Ionisation energy and minimum direct gap of films with (001) faces that contain hydrogen

The table gives calculated values of the ionisation energy and minimum direct gap for 9 films with (001) faces that contain hydrogen. The calculations were done in VASP with PBE.

| crystal | crystal structure | film | ionisation energy (eV) | minimum direct gap (eV) |
|---|---|---|---|---|
| Rb3B3H8F4(001) | – | 10 Å, F at the surface | 6.350 | 5.4 |
| Na3HF2(001) | C2/m | 6.3 Å | 4.807 | 4.3 |
| Rb3B3H8Cl4(001) | – | 10 Å, Cl at the surface | 3.825 | 1.3 |
| CaMgH4(001) | P2_1/m | 12.0 Å | 4.926 | 3.3 |
| LiH(001) | rock salt | 22.1 Å | 4.099 | 2.6 |
| Rb5H4Cl(001) | I4/mmm | 12.4 Å | 3.619 | 2.8 |
| MgH2(001) | rutile | 12.0 Å | 5.451 | 4.0 |
| Li2HIO(001) | Pnma | 9.9 Å | 5.749 | 3.7 |
| RbBH4(001) | – | 10 Å, H at the surface | 6.541 | 5.6 |

Crystals with a higher ionisation energy mostly have a larger minimum direct gap as well, although this is a tendency and not a strict rule. An exception is Li2HIO(001): its ionisation energy is higher than that of Na3HF2(001) (5.749 eV against 4.807 eV), yet its minimum direct gap is smaller (3.7 eV against 4.3 eV).